**Data on gap between filled and empty levels and defect formation energy for point defects in crystals that contain tellurium**

We report the calculated gap between filled and empty levels and defect formation energy of 8 point defects in crystals that contain tellurium. All values come from PBE runs in Quantum ESPRESSO.

\begin{tabular}{lrrrr}
\hline
crystal & crystal structure & defect & gap between filled and empty levels (eV) & defect formation energy (eV) \\
\hline
CaTe & rock salt & Ca vacancy, cell of 31 atoms & 0.0 & 1.9 \\
ZnCdTe2 & P3m1 & Cd vacancy, cell of 35 atoms & 0.0 & 2.1 \\
Li3SbTe4 & P-43m & Li vacancy, cell of 31 atoms & 0.0 & 2.7 \\
PbTe & rock salt & Pb vacancy, cell of 31 atoms & 0.0 & 1.3 \\
HgCdTe2 & P1 & Hg vacancy (2-fold site), cell of 23 atoms & 0.7 & 0.9 \\
BiSbTe2Se & – & Sb-on-Bi antisite, sheet, cell of 35 atoms & 0.7 & 0.3 \\
BiSbTe3 & – & Bi-on-Sb antisite, sheet, cell of 20 atoms & 0.8 & -0.3 \\
SrCaTeS & R3m & Sr-on-Ca antisite, cell of 28 atoms & 1.5 & -0.1 \\
\hline
\end{tabular}

The Li vacancy in Li3SbTe4 has the highest defect formation energy in the table at 2.7 eV, while the Bi-on-Sb antisite in BiSbTe3 has the lowest at -0.3 eV. In most cases, the gap between filled and empty levels is smaller where the defect formation energy is higher. The Sr-on-Ca antisite in SrCaTeS departs from this trend: its defect formation energy of -0.1 eV exceeds the -0.3 eV of the Bi-on-Sb antisite in BiSbTe3, yet its gap between filled and empty levels of 1.5 eV is larger than the 0.8 eV of the Bi-on-Sb antisite in BiSbTe3. Each defect is neutral. The reference for exchanged atoms is the corresponding pure element.